**Density and volume per atom computed for elemental crystals**

We calculate the density and volume per atom of 13 elemental crystals with PBEsol in Quantum ESPRESSO 7.5, and the following table reports the results.

<table>
<tr><th>crystal</th><th>structure</th><th>density (g/cm³)</th><th>volume per atom (Å³)</th></tr>
<tr><td>Hg</td><td>R-3m</td><td>14.168</td><td>23.51</td></tr>
<tr><td>Si</td><td>Ia-3</td><td>2.598</td><td>17.95</td></tr>
<tr><td>Ge</td><td>I4/mmm</td><td>4.991</td><td>24.17</td></tr>
<tr><td>Hg</td><td>hcp</td><td>13.932</td><td>23.91</td></tr>
<tr><td>Ta</td><td>P4_2/mnm</td><td>16.674</td><td>18.02</td></tr>
<tr><td>W</td><td>Pm-3n</td><td>19.174</td><td>15.92</td></tr>
<tr><td>Al</td><td>Fmmm</td><td>2.462</td><td>18.20</td></tr>
<tr><td>Ti</td><td>R-3m</td><td>4.743</td><td>16.76</td></tr>
<tr><td>Ga</td><td>I-43d</td><td>6.604</td><td>17.53</td></tr>
<tr><td>Ta</td><td>P6/mmm</td><td>16.694</td><td>18.00</td></tr>
<tr><td>Ag</td><td>R-3m</td><td>10.740</td><td>16.68</td></tr>
<tr><td>Sb</td><td>P4/mmm</td><td>7.055</td><td>28.66</td></tr>
<tr><td>Bi</td><td>P4/nmm</td><td>10.397</td><td>33.38</td></tr>
</table>

For the density, W marks the upper end of the table at 19.174 g/cm³, and Al marks the lower end at 2.462 g/cm³. In this table the volume per atom and the density show no clear relation. The density depends only on the mean atomic mass and the volume per atom, as their quotient. Expressed in u and Å³, this quotient becomes a density in g/cm³ after multiplication by 1.6605.